Each of the 10 crystals that contain hydrogen in the table was calculated with PBEsol using Quantum ESPRESSO, and the columns give their elastic constant C12 and band gap.

| crystal | C12 (GPa) | band gap (eV) |
|---|---|---|
| TiH2 (I4/mmm) | 111.8 | 0.0 |
| CaH2 (fluorite) | 22.3 | 0.0 |
| SrIn2H2 (P-3m1) | 37.0 | 0.0 |
| SrPH (R3m) | 27.6 | 0.6 |
| CsBaH3 (cubic perovskite) | 5.3 | 1.9 |
| BaAsH (R3m) | 21.6 | 0.5 |
| YHSe (P-6m2) | 51.0 | 1.4 |
| LaH2 (fluorite) | 54.2 | 0.0 |
| HgH2 (rutile) | 13.5 | 1.6 |
| ZrTi3H8 (I4/mmm) | 157.6 | 0.0 |

There is a general tendency in the table for the band gap to be smaller when the elastic constant C12 is higher. An exception is found in YHSe and CaH2, where the crystal with the higher elastic constant C12, YHSe (51.0 GPa against 22.3 GPa), has the larger band gap, 1.4 eV against 0.0 eV.